For 10 point defects in crystals that contain oxygen, the table gives the change in volume per atom, distance to the site's neighbours and gap between filled and empty levels. These are calculated values, obtained with r2SCAN in VASP 6.6.1.

```
crystal,crystal structure,defect,change in volume (%),mean distance to neighbours (Å),gap between filled and empty levels (eV)
MgZn2O3,R3,"Sn-doped, cell of 24 atoms",3.8,2.2893,1.6
HfZn2SnO6,R3,"In-doped, cell of 40 atoms",2.4,2.1149,0.0
K2MoO4,C2/m,"Rb-doped, cell of 28 atoms",1.6,2.8937,4.8
ZrO2,P4_2/mnm,6.25% F,1.1,2.2863,0.0
NaFeO2,C2/m,"Ag-doped, cell of 32 atoms",1.5,2.4171,0.5
Hf3Ti3N4O6,Amm2,16.7% Cl,10.9,2.5526,0.9
SiGeSn2O8,Cmmm,"Sb-doped, cell of 48 atoms",2.5,2.0406,0.0
YAlO3,R32,"Zr-doped, cell of 40 atoms",-0.8,2.1779,1.2
PbAs2O6,P-31m,"Sn-doped, cell of 27 atoms",0.2,2.0581,0.0
MgZnO2,P4/mmm,"In-doped, cell of 32 atoms",4.2,2.2030,0.0
```

Looking down the table, you will see that a larger gap between filled and empty levels mostly comes with a larger distance to the site's neighbours, although not in every case. There are exceptions, ZrO2 with 6.25% F among them. Its distance to the site's neighbours (2.2863 Å) is larger than that of Zr-doped YAlO3 (2.1779 Å), while its gap between filled and empty levels (0.0 eV) is smaller than that of Zr-doped YAlO3 (1.2 eV).